Calculated defect formation energy and maximum gap near the Fermi level of point defects in crystals that contain nitrogen

Each of the 7 point defects in crystals that contain nitrogen below appears with its defect formation energy and maximum gap near the Fermi level, computed with PBE+D3(BJ) in GPAW 26.7.0.

```
crystal    crystal structure                                                                       defect  defect formation energy (eV)  max. gap near the Fermi level (eV)
AlBPN                  P-6m2  B-on-P antisite, +1.5% biaxial strain in the (0001) plane, cell of 48 atoms                         2.323                                0.42
Ti2BrN2Cl                R3m                                   Ti vacancy (site 2 of 2), cell of 23 atoms                        10.403                                0.95
TiBrN                   Pmmn                                                 Ti vacancy, cell of 23 atoms                        10.747                                1.19
HfBrN                   Pmmn                                           N-on-Br antisite, cell of 24 atoms                         5.441                                1.45
HfNCl                   Pmmn                                                 Cl vacancy, cell of 23 atoms                         4.542                                1.50
ZrNCl                   R-3m                                                 Cl vacancy, cell of 23 atoms                         3.769                                1.87
Hf2BrN2Cl                R3m                                                 Br vacancy, cell of 23 atoms                         3.638                                2.01
```

The defect formation energy ranges from 2.323 eV for the B-on-P antisite in AlBPN to 10.747 eV for the Ti vacancy in TiBrN. The defect formation energy and the maximum gap near the Fermi level show no clear relation in this table. The 4 crystals that contain bromine have a mean defect formation energy of 7.557 eV, while the others average 3.545 eV.